### Calculated lattice parameter c, formation energy and volume per atom for crystals of space group P6_3/mcm that contain tin

This table covers 10 crystals of space group P6_3/mcm that contain tin. The columns give lattice parameter c, formation energy and volume per atom, calculated with PBEsol using GPAW.

| crystal | c (Å) | formation energy (eV/atom) | volume per atom (Å³) |
|---|---|---|---|
| Y5Sn3 | 6.47 | -0.838 | 27.5 |
| Sc5Sn3 | 6.00 | -0.760 | 22.6 |
| Zr5AlSn3 | 5.83 | -0.683 | 20.8 |
| Zr5GaSn3 | 5.82 | -0.753 | 20.7 |
| Hf5GaSn3 | 5.76 | -0.564 | 20.2 |
| Hf5CuSn3 | 5.76 | -0.461 | 19.9 |
| Zr5Sn3 | 5.72 | -0.652 | 22.0 |
| Hf5CoSn3 | 5.70 | -0.473 | 19.9 |
| CuAu2Sn3 | 5.42 | -0.157 | 21.2 |
| Ti5Sn3 | 5.37 | -0.432 | 18.5 |

Crystals with a larger volume per atom mostly have a lower formation energy. One exception involves CuAu2Sn3 and Hf5GaSn3. Of the two, CuAu2Sn3 has the larger volume per atom, 21.2 Å³ to 20.2 Å³. Its formation energy, at -0.157 eV/atom, is higher than the -0.564 eV/atom of Hf5GaSn3.